**Calculated Fermi velocity and density of states near the Fermi level for crystals that contain cobalt**

Here are 9 crystals that contain cobalt with their Fermi velocity and density of states near the Fermi level. The values come from LDA calculations run in SIESTA. All structures come from an earlier relaxation with r2SCAN. No calculation is behind the mean atomic mass. It is read off the formula.

| crystal | mean Fermi velocity (×10⁵ m/s) | DOS within 0.2 eV of the Fermi level (states/eV per atom) | mean atomic mass (u) |
|---|---|---|---|
| CoPdO2 (R-3m) | 3.87 | 0.23 | 49 |
| CoCuSn2 (P-3m1) | 5.37 | 0.66 | 90 |
| NbAlCo2 (P4/mmm) | 3.82 | 0.75 | 59 |
| CoRuSi2 (P4/mmm) | 3.89 | 0.46 | 54 |
| CoCu2Sn (Heusler) | 3.55 | 0.86 | 76 |
| YNbCoAu (Amm2) | 3.43 | 0.53 | 109 |
| MnCoIrGe (F-43m) | 5.03 | 0.31 | 95 |
| TaAlCo2 (Heusler) | 2.25 | 0.93 | 81 |
| MnCoPtGe (F-43m) | 2.56 | 1.03 | 95 |

Of all the crystals here, CoPdO2 has the lowest density of states near the Fermi level, 0.23 states/eV per atom, and MnCoPtGe the highest, 1.03 states/eV per atom. Crystals with a higher density of states near the Fermi level mostly have a lower Fermi velocity, though not in every case. This does not hold for CoCuSn2 and CoPdO2, though: the density of states near the Fermi level of CoCuSn2 is higher (0.66 states/eV per atom compared with 0.23 states/eV per atom), yet its Fermi velocity is higher than that of CoPdO2 (5.37 ×10⁵ m/s compared with 3.87 ×10⁵ m/s).